This table gives calculated values of minimum direct gap, effective hole mass and effective electron mass for 8 crystals of three elements. The calculations were done with PW91 in ABINIT 10.8.3. Before these calculations, the crystal structures were relaxed with a different method, PBEsol.

| crystal | minimum direct gap (eV) | hole mass (mₑ) | electron mass (mₑ) |
|---|---|---|---|
| ZrSO (P4/nmm) | 0.721 | 0.47 | 0.42 |
| GaAl3As4 (P3m1) | 1.085 | 0.21 | 0.10 |
| Li2AgCl3 (Immm) | 3.640 | 1.35 | 0.44 |
| ScInN2 (R-3m) | 2.550 | 0.42 | 0.71 |
| Si5SnC6 (P3m1) | 2.396 | 0.62 | 0.42 |
| GaAl3N4 (P3m1) | 3.353 | 0.72 | 0.28 |
| Al3GaSb4 (P3m1) | 0.450 | 0.14 | 0.06 |
| AlInO3 (R3c) | 2.467 | 2.69 | 0.29 |

Broadly speaking, where the minimum direct gap is larger, the effective hole mass is larger as well. Compared with Si5SnC6, ScInN2 has the larger minimum direct gap (2.550 eV against 2.396 eV), yet its effective hole mass of 0.42 mₑ is smaller than the 0.62 mₑ of Si5SnC6. The minimum direct gap ranges from 0.450 eV for Al3GaSb4 up to 3.640 eV for Li2AgCl3.